The table below lists the change in volume per atom, density of states near the Fermi level and distance to the site's neighbours of 17 point defects in crystals that contain oxygen, all calculated with PBE in the unnamed code.

<table>
<tr><th>crystal</th><th>crystal structure</th><th>defect</th><th>change in volume (%)</th><th>DOS within 0.4 eV of the Fermi level (states/eV per atom)</th><th>mean distance to neighbours (Å)</th></tr>
<tr><td>CuO</td><td>P6_3mc</td><td>B-doped, cell of 36 atoms</td><td>−3.7</td><td>1.00</td><td>1.498</td></tr>
<tr><td>SrCa2Cu3O6</td><td>Cmmm</td><td>N-doped, cell of 24 atoms</td><td>0.6</td><td>0.32</td><td>1.873</td></tr>
<tr><td>Ca3ZnCu2O6</td><td>P2/m</td><td>4.17% N</td><td>0.2</td><td>0.21</td><td>1.903</td></tr>
<tr><td>La2CuO4</td><td>Cmce</td><td>Li-doped, cell of 28 atoms</td><td>−1.9</td><td>0.12</td><td>1.969</td></tr>
<tr><td>Ba2Hg3Pd7O14</td><td>C2/m</td><td>Pt-doped, cell of 26 atoms</td><td>0.7</td><td>0.20</td><td>1.992</td></tr>
<tr><td>Ti3WO8</td><td>Cmmm</td><td>V-doped, cell of 24 atoms</td><td>−0.4</td><td>0.45</td><td>2.001</td></tr>
<tr><td>AlCo4SiO8</td><td>F-43m</td><td>Sn-doped, cell of 28 atoms</td><td>3.0</td><td>0.43</td><td>2.086</td></tr>
<tr><td>IrRu3O8</td><td>R-3</td><td>F-doped, cell of 24 atoms</td><td>1.0</td><td>0.53</td><td>2.103</td></tr>
<tr><td>HfWO4</td><td>P-1</td><td>16.7% Nb</td><td>0.3</td><td>0.47</td><td>2.115</td></tr>
<tr><td>Hf5N5O2</td><td>C2/m</td><td>Ti-doped, cell of 36 atoms</td><td>−1.1</td><td>0.12</td><td>2.126</td></tr>
<tr><td>MnIn2FeO6</td><td>P-6m2</td><td>12.5% Sn</td><td>0.1</td><td>0.22</td><td>2.130</td></tr>
<tr><td>LiInO</td><td>P4/mmm</td><td>N-doped, cell of 24 atoms</td><td>1.1</td><td>0.23</td><td>2.213</td></tr>
<tr><td>TaWO4</td><td>Cmmm</td><td>3.12% Br</td><td>2.6</td><td>0.44</td><td>2.377</td></tr>
<tr><td>In2CO</td><td>P3m1</td><td>H-doped, cell of 36 atoms</td><td>0.4</td><td>0.20</td><td>2.399</td></tr>
<tr><td>FeCuSeO</td><td>P3m1</td><td>11.1% Cl</td><td>−0.1</td><td>0.70</td><td>2.533</td></tr>
<tr><td>SrGe2PbO6</td><td>P4/mmm</td><td>Ca-doped, cell of 40 atoms</td><td>−0.4</td><td>0.02</td><td>2.687</td></tr>
<tr><td>Ta3NbO8</td><td>P4/mmm</td><td>In-doped, cell of 48 atoms</td><td>11.9</td><td>0.37</td><td>2.999</td></tr>
</table>

No crystal here goes above the density of states near the Fermi level of B-doped CuO, which is 1.00 states/eV per atom, or below that of Ca-doped SrGe2PbO6, which is 0.02 states/eV per atom. Sorting by density of states near the Fermi level leaves the change in volume per atom scattered without a clear pattern.